# Calculated maximum shift of a host atom and maximum gap near the Fermi level of oxygen interstitials

For 10 oxygen interstitials I ran GFN1-xTB calculations in tblite. The table shows the resulting maximum shift of a host atom and maximum gap near the Fermi level.

```
crystal,crystal structure,defect,max. shift of a host atom (Å),max. gap near the Fermi level (eV)
AgCl,rock salt,"O interstitial, cell of 33 atoms",1.0,1.81
BN,Fmm2,"O interstitial, cell of 25 atoms",0.2,3.71
SiGe2,Pm,"O interstitial, cell of 25 atoms",0.5,0.34
Si5GeN8,I-4,"O interstitial, cell of 29 atoms",0.6,3.42
W3MoSe8,Pmm2,"O interstitial, cell of 25 atoms",0.6,0.35
W2SeS3,P3m1,"O interstitial, cell of 25 atoms",1.3,0.88
WSe2,P6_3/mmc,"O interstitial, cell of 25 atoms",0.1,0.86
AlB5N6,Cm,"O interstitial, cell of 37 atoms",0.9,1.62
W2Se3S,P3m1,"O interstitial, cell of 25 atoms",0.1,0.95
WMoSe4,P-6m2,"O interstitial, cell of 25 atoms",0.5,0.72
```

The maximum gap near the Fermi level tells you little about the maximum shift of a host atom in this table. I don't see a consistent pattern.